**Table of crystals that contain calcium with density, bulk modulus, shear modulus and volume per atom**

For 6 crystals that contain calcium I calculated the density, bulk modulus, shear modulus and volume per atom with BLYP, using SIESTA 5.4.2, and collected the results in the table below.

| crystal | structure | density (g/cm³) | bulk modulus (GPa) | shear modulus (GPa) | volume per atom (Å³) |
|---|---|---|---|---|---|
| CaTiO3 | cubic perovskite | 3.750 | 171.33 | 102 | 12.04 |
| CaZrP2 | R-3m | 3.602 | 74.66 | 51 | 22.27 |
| CaF2 | fluorite | 3.005 | 73.32 | 36 | 14.38 |
| CaZrSb2 | R-3m | 5.192 | 50.24 | 29 | 29.97 |
| SrCa3Hg2Sn2 | P-4m2 | 5.662 | 32.78 | 23 | 31.03 |
| Sr3CaHg2Sn2 | P-4m2 | 5.803 | 32.35 | 23 | 33.68 |

On the whole, shear modulus and bulk modulus rise together here. Where the shear modulus is higher, the bulk modulus is usually higher as well.